Crystals that contain sulfur, calculated elastic constant C44, volume per atom and elastic constant C33

Listed: 11 crystals that contain sulfur, with their elastic constant C44, volume per atom and elastic constant C33 from SevenNet-0 calculations in SevenNet 0.13.0.

| crystal | C44 (GPa) | volume per atom (Å³) | C33 (GPa) |
|---|---|---|---|
| TiCdSO2 (P4/mmm) | 41.3 | 14.749 | 192 |
| SnPb4Se3S2 (R-3m) | 33.2 | 28.426 | 60 |
| Mg2SeS (R-3m) | 29.2 | 19.411 | 118 |
| HfSnS4 (R-3m) | 27.3 | 21.140 | 117 |
| MgZn4S5 (R3m) | 24.3 | 20.780 | 116 |
| MgZn5Cd2S8 (P3m1) | 19.8 | 22.014 | 109 |
| NaGdSeS (R3m) | 16.9 | 25.118 | 54 |
| ZnHg2S3 (P3m1) | 13.0 | 24.689 | 92 |
| CdS (wurtzite) | 11.6 | 26.267 | 84 |
| Zr3HfS8 (P-4m2) | 7.1 | 20.697 | 156 |
| KNbS3 (R3m) | 0.6 | 24.781 | 64 |

Volume per atom and elastic constant C33 mostly run opposite: a larger volume per atom usually means a lower elastic constant C33. An exception: the volume per atom of SnPb4Se3S2 is larger than that of NaGdSeS (28.426 Å³ against 25.118 Å³), but its elastic constant C33 is higher (60 GPa against 54 GPa). Of all entries, SnPb4Se3S2 has the largest volume per atom and TiCdSO2 the smallest: 28.426 Å³ and 14.749 Å³.